Minimum direct gaps of crystals that contain zirconium: calculated values

In the table, calculated values of the minimum direct gaps are given for 13 crystals that contain zirconium. The calculations were performed with VASP at the PW91 level. The geometries used were obtained from a preceding relaxation with PBEsol. The mean atomic mass was determined from the formula of each crystal, not from the calculations.

```
crystal             mean atomic mass (u)  minimum direct gap (eV)
ZrSi2O6 (C222)                     27.04                     5.40
ZrSiO4 (F-43m)                     30.55                     4.94
MgZr2O5 (Cmcm)                     35.84                     4.48
Sr2ZrTiO6 (Amm2)                   41.03                     3.16
Zr3HfO8 (R-3m)                     48.35                     3.80
ZrHf2TiO8 (C222)                   52.01                     3.00
Sr2ZrHfO6 (P4/mmm)                 54.09                     3.78
ZrHfO4 (P2_1/m)                    55.62                     4.39
ZrTiPb2O6 (P4mm)                   64.95                     2.90
ZrSe2 (P4_2/nmc)                   83.06                     0.50
Zr2CoAuSn2 (R3m)                  112.63                     0.96
Zr2AuRhSn2 (R3m)                  119.96                     1.15
Zr2AuIrSn2 (R3m)                  134.84                     1.44
```

A tendency is observed for the mean atomic mass to be lower where the minimum direct gap is larger. ZrHfO4 goes against this: its minimum direct gap is larger than that of Sr2ZrTiO6 (4.39 eV against 3.16 eV), yet its mean atomic mass is higher (55.62 u against 41.03 u).

A further exception is observed for Zr2AuIrSn2 and ZrSe2: the minimum direct gap of Zr2AuIrSn2 is larger (1.44 eV against 0.50 eV), but its mean atomic mass is higher than that of ZrSe2 (134.84 u against 83.06 u). The 9 crystals that contain oxygen have a mean minimum direct gap of 3.98 eV, while the mean for the others is 1.01 eV.